# Crystals of space group P4/mmm that contain chlorine: density, volume per atom and band gap

Using r2SCAN in GPAW, the density, volume per atom and band gap were calculated for 10 crystals of space group P4/mmm that contain chlorine, and the results are tabulated below. The mean atomic mass is fixed by the formula and does not depend on the calculations.

```
crystal    mean atomic mass (u)  density (g/cm³)  volume per atom (Å³)  band gap (eV)
KNaCl2                    33.25              2.0                  27.0            5.5
Li2ICl                    44.06              3.2                  22.6            5.3
NaAgCl2                   50.44              3.9                  21.6            1.9
K2PtCl4                   59.30              3.4                  28.9            2.1
NaAuCl2                   72.72              5.6                  21.7            0.0
BiCl2F                    74.72              3.8                  32.9            1.6
CsSnBrCl2                 80.48              3.7                  36.3            0.7
CsPbBrCl2                 98.18              4.3                  38.2            2.1
CsPbICl2                 107.58              4.3                  41.2            1.8
CsPbI2Cl                 125.87              4.5                  46.0            1.7
```

Values of volume per atom range from 21.6 Å³ for NaAgCl2 to 46.0 Å³ for CsPbI2Cl. As a tendency, a higher mean atomic mass goes with a larger volume per atom. Compare NaAgCl2 with KNaCl2: the mean atomic mass is 50.44 u against 33.25 u, so higher for NaAgCl2, while the volume per atom of NaAgCl2 is smaller, 21.6 Å³ against 27.0 Å³. The mean volume per atom is 40.4 Å³ over the 4 crystals that contain caesium and 25.8 Å³ over the remainder.